The table lists the density of states near the Fermi level and work function of 10 films that contain silicon, calculated with r2SCAN in VASP. Before these calculations, all structures had been relaxed with PBE.

```
crystal	crystal structure	film	DOS within 0.2 eV of the Fermi level (states/eV per atom)	work function (eV)
PdPtSi2(100)	Pmn2_1	7.2 Å	0.4	4.9
NiSi(001)	P2_13	11.3 Å	0.3	4.8
Co2SiGe(100)	C2/m	17.3 Å	0.6	4.5
ZrSi2(001)	Cmcm	5.5 Å	0.5	4.3
W3Si5Ge(010)	Fmm2	13.8 Å	0.4	4.3
ZrTa2Si6(001)	C222	6.7 Å	0.8	4.1
ZrSi(010)	Pnma	3.8 Å	0.5	3.9
TiWSi2(010)	P-6m2	5.9 Å	0.8	3.8
TiSi2(001)	Fddd	8.6 Å	0.7	3.7
Zr3Si2(100)	P4/mbm	7.1 Å	1.0	3.6
```

Crystals with a larger work function mostly have a lower density of states near the Fermi level. Co2SiGe(100) departs from the tendency relative to ZrSi2(001): a larger work function (4.5 eV against 4.3 eV) with a higher density of states near the Fermi level (0.6 states/eV per atom against 0.5 states/eV per atom).